Maximum atomic spin moment and formation energy of crystals that contain cobalt

The table below lists maximum atomic spin moment and formation energy for 13 crystals that contain cobalt, all calculated with PBE in GPAW.

| crystal | max. spin moment of an atom (μB) | formation energy (eV/atom) |
|---|---|---|
| ZnCo3F8 (P2/m) | 2.64 | -1.84 |
| Mg3CdCo2Te6 (Pm) | 2.06 | -0.37 |
| MnCoNi3Pd3 (P4mm) | 3.48 | -0.02 |
| MnFe3Co2Ni2 (Fmmm) | 3.12 | 0.00 |
| CoIr3 (Imm2) | 1.93 | 0.03 |
| Co2NiIr (P2_1/m) | 1.78 | 0.03 |
| Fe5CoTe6 (P-3m1) | 1.87 | 0.04 |
| Co3Rh (P-6m2) | 1.84 | 0.05 |
| Co7Ru (Amm2) | 1.72 | 0.06 |
| Co3Rh2Ru (P3m1) | 1.82 | 0.08 |
| CoNi2Ru (Cc) | 1.65 | 0.10 |
| CoSn3 (P4_2/mnm) | 0.74 | 0.15 |
| CoNiW2 (P4/mmm) | 0.85 | 0.23 |

Between CoSn3, at 0.74 μB, and MnCoNi3Pd3, at 3.48 μB, lie all other maximum atomic spin moments of the table. The maximum atomic spin moment and the formation energy mostly move in opposite directions in this table. Against the trend, MnCoNi3Pd3 combines a larger maximum atomic spin moment than ZnCo3F8 (3.48 μB versus 2.64 μB) with a higher formation energy (-0.02 eV/atom versus -1.84 eV/atom).